Calculated density, formation energy and density of states near the Fermi level of crystals that contain carbon

For 10 crystals that contain carbon, the density, formation energy and density of states near the Fermi level listed here were calculated with LDA, using SIESTA 5.4.2. Unlike the other columns, the mean atomic mass comes from the formula, not from the calculations.

| crystal | density (g/cm³) | formation energy (eV/atom) | mean atomic mass (u) | DOS within 0.2 eV of the Fermi level (states/eV per atom) |
|---|---|---|---|---|
| NbW2MoC4 (Cmm2) | 12.1 | −0.266 | 75.57 | 0.36 |
| Hf3AlC (Pm-3m) | 11.3 | −0.541 | 114.89 | 0.45 |
| HfSnPbC (R3m) | 9.7 | 0.270 | 129.10 | 0.27 |
| Mo2GeC (P-6m2) | 9.1 | −0.058 | 69.14 | 0.40 |
| Ti4TaC2N3 (R3m) | 7.6 | −1.782 | 43.85 | 0.36 |
| Zr2CN (P-6m2) | 7.1 | −1.571 | 52.12 | 0.22 |
| Si4Ge2PbC3 (Imm2) | 5.2 | 0.274 | 50.08 | 0.18 |
| Si3GeSn2C4 (R3m) | 5.1 | 0.279 | 44.23 | 0.18 |
| Ti2C (R-3m) | 4.7 | −0.741 | 35.91 | 0.58 |
| Li2C3 (C2/m) | 1.8 | 0.354 | 9.98 | 0.16 |

Across the table, the density is highest for NbW2MoC4 (12.1 g/cm³) and lowest for Li2C3 (1.8 g/cm³). Where the mean atomic mass is higher, the density is usually higher too. Against this tendency, HfSnPbC has a higher mean atomic mass than NbW2MoC4 (129.10 u against 75.57 u) but a lower density (9.7 g/cm³ against 12.1 g/cm³). The lower density of HfSnPbC compared with NbW2MoC4 comes from its larger volume per atom, 22.133 Å³ against 10.379 Å³, which more than offsets its heavier atoms.